We calculated the density and minimum direct gap of 10 crystals that contain cadmium at the r2SCAN+rVV10 level with the unnamed code. The values are listed in the table below.

| crystal | structure | density (g/cm³) | minimum direct gap (eV) |
|---|---|---|---|
| CdSO4 | Pmn2_1 | 4.8 | 4.4 |
| CdI2 | P6_3mc | 5.6 | 2.8 |
| Mg4CdSe2S3 | R3m | 3.2 | 2.7 |
| MgCdS2 | P3m1 | 3.5 | 2.5 |
| MgCdTe2 | Cm | 4.8 | 2.0 |
| ZnCdSe2 | R3m | 5.5 | 1.2 |
| Cd2SnO4 | Pbam | 7.7 | 1.1 |
| CdGePb2O4 | I4mm | 7.9 | 0.9 |
| CdHgS2 | P3m1 | 6.2 | 0.6 |
| CdO | P4_2/mnm | 6.4 | 0.1 |

As a rule, though not in every case, the density is lower for crystals whose minimum direct gap is larger. CdI2 and MgCdTe2 provide a counterexample. The minimum direct gap of CdI2 is larger (2.8 eV against 2.0 eV), but the density of CdI2 is higher (5.6 g/cm³ against 4.8 g/cm³).